# Computed shear modulus, transverse speed of sound, density and formation energy for a set of crystals that contain sulfur

The table lists the shear modulus, transverse speed of sound, density and formation energy of 14 crystals that contain sulfur. All values were calculated with PET-OMat-S in UPET 0.3.1.

\begin{tabular}{lrrrrr}
\hline
crystal & structure & shear modulus (GPa) & transverse speed of sound (km/s) & density (g/cm³) & formation energy (eV/atom) \\
\hline
Ta4Se3SN4 & I4mm & 73 & 2.646 & 10.5 & -0.77 \\
CdHgSeS & Ima2 & 16 & 1.583 & 6.2 & -0.39 \\
Zn3HgSe2S2 & Cm & 24 & 2.092 & 5.5 & -0.58 \\
SrAg2S2 & P-3m1 & 22 & 2.032 & 5.4 & -0.90 \\
Cd3Ni3S4 & Pm & 15 & 1.683 & 5.2 & -0.33 \\
In2CuAgSe2S2 & C2 & 18 & 1.877 & 5.1 & -0.44 \\
Zn4Te2SeS & P1 & 24 & 2.193 & 5.1 & -0.58 \\
CdAg2SiSe2S2 & C2 & 16 & 1.788 & 4.9 & -0.41 \\
Zn3TeS2 & P3m1 & 27 & 2.409 & 4.6 & -0.64 \\
TiSn3Se2S6 & C2 & 23 & 2.319 & 4.3 & -0.54 \\
CrAlCdS4 & Imma & 31 & 2.845 & 3.8 & -0.84 \\
ZnBe3Se2S2 & R3m & 49 & 3.594 & 3.8 & -0.84 \\
Mg7Zn2CdSe4S6 & P1 & 20 & 2.495 & 3.2 & -1.15 \\
SrAlGaS4 & P4/nbm & 20 & 2.568 & 3.1 & -1.31 \\
\hline
\end{tabular}

Where the transverse speed of sound is higher, the shear modulus is usually higher as well. One exception concerns Mg7Zn2CdSe4S6 and Zn3HgSe2S2. Of the two, Mg7Zn2CdSe4S6 has the higher transverse speed of sound, at 2.495 km/s compared with 2.092 km/s. Its shear modulus of 20 GPa is nevertheless lower than the 24 GPa found for Zn3HgSe2S2. The tendency also fails for SrAlGaS4 and Zn4Te2SeS. Of the two, SrAlGaS4 has the higher transverse speed of sound, at 2.568 km/s, while Zn4Te2SeS has 2.193 km/s. The shear modulus of SrAlGaS4, at 20 GPa, is lower than that of Zn4Te2SeS, at 24 GPa. The shear modulus ranges from 15 GPa for Cd3Ni3S4 to 73 GPa for Ta4Se3SN4.